For 12 crystals that contain tantalum, the density and mean nearest-neighbour distance were calculated with vdW-DF-C09, using SIESTA. The results are collected in the table that follows. The mean atomic mass is included for reference. It depends only on the formula and not on any calculation.

\begin{tabular}{lrrrr}
\hline
crystal & structure & mean atomic mass (u) & density (g/cm³) & mean nearest-neighbour distance (Å) \\
\hline
Ta3AlCo6Ir2 & Cm & 109.0 & 13.9 & 2.413 \\
TaP & WC type & 106.0 & 11.3 & 2.527 \\
TiTa & WC type & 114.4 & 10.9 & 2.891 \\
TiTa & P-3m1 & 114.4 & 10.9 & 2.855 \\
TaCuO3 & R-3c & 58.5 & 8.8 & 2.000 \\
TaSe2 & P6\_3/mmc & 113.0 & 8.6 & 2.609 \\
Ba2TaRuO6 & Fm-3m & 65.3 & 8.2 & 2.170 \\
Ba2TaBiO6 & R-3 & 76.1 & 8.1 & 2.170 \\
ScTaO4 & Pc & 48.3 & 7.5 & 2.001 \\
Sr2TaBiO6 & P2\_1/c & 66.1 & 7.4 & 2.145 \\
K2TaNbO6 & P4mm & 44.8 & 5.8 & 2.128 \\
TaS4 & P4/mcc & 61.8 & 5.7 & 2.297 \\
\hline
\end{tabular}

The mean nearest-neighbour distance ranges from 2.000 Å for TaCuO3 to 2.891 Å for TiTa (WC type). Broadly speaking, mean nearest-neighbour distance and mean atomic mass increase together in this table.

One departure from the rule concerns K2TaNbO6 and TaCuO3. Although K2TaNbO6 has the larger mean nearest-neighbour distance (2.128 Å, compared with 2.000 Å), its mean atomic mass of 44.8 u is lower than the 58.5 u of TaCuO3. TaS4 and Sr2TaBiO6 form another exception: TaS4 has the larger mean nearest-neighbour distance (2.297 Å against 2.145 Å), yet its mean atomic mass of 61.8 u is lower than the 66.1 u of Sr2TaBiO6.